Calculations with MACE-MPA-0 in MACE 0.3.16 gave the formation energy, volume per atom and lattice parameter c of 10 crystals of the WC type, which are collected in this table.

```
crystal  formation energy (eV/atom)  volume per atom (Å³)   c (Å)
TiO                           -2.45                  9.63  2.7241
LuTe                          -1.17                 27.72  4.0161
TaP                           -0.85                 15.45  3.3162
VS                            -0.81                 12.99  3.0496
TiAl                          -0.26                 16.47  4.6097
MoAs                          -0.20                 15.97  3.2820
AuPt                           0.06                 16.82  4.8772
AgSn                           0.07                 22.66  4.6544
TiV                            0.20                 15.51  4.5332
BN                             1.20                  5.76  2.1935
```

Sorting the crystals by lattice parameter c did not bring the formation energies into any clear order. No crystal in the table had a formation energy above that of BN, which was 1.20 eV/atom, or below that of TiO, which was -2.45 eV/atom.